Listed here are the gap between filled and empty levels and maximum atomic spin moment of 9 point defects in crystals that contain phosphorus, as obtained from TPSS calculations run in VASP. Structural relaxation was done beforehand, with r2SCAN.

```
crystal    crystal structure                                                      defect  gap between filled and empty levels (eV)  max. spin moment of an atom (μB)
Al4Sb2AsP                R3m  Sb-on-Al antisite (next to 1 As and 3 P), cell of 32 atoms                                     0.000                               0.0
Al4As3P                P-43m                                 P vacancy, cell of 31 atoms                                     0.000                               0.0
Al5As2P3               I-4m2                                As vacancy, cell of 49 atoms                                     0.321                               0.0
Al3SbAsP                P3m1                                Sb vacancy, cell of 23 atoms                                     0.000                               0.1
Al3GaP4                 Amm2                  P vacancy (next to 4 Al), cell of 31 atoms                                     0.169                               0.1
BPO4                     I-4                                  Hg-doped, cell of 48 atoms                                     0.450                               0.2
Al4SbAs2P               P3m1                 Al vacancy (next to 4 As), cell of 31 atoms                                     0.000                               0.2
BaSnP2O8                C2/m                                                      25% Si                                     0.030                               0.5
MnAgPO4                  P-1                                  Sn-doped, cell of 28 atoms                                     0.080                               4.5
```

Averaged over the 3 crystals that contain antimony, the gap between filled and empty levels is 0.000 eV. The remaining crystals give a mean of 0.175 eV. We see no clear connection between the maximum atomic spin moment and the gap between filled and empty levels of these crystals.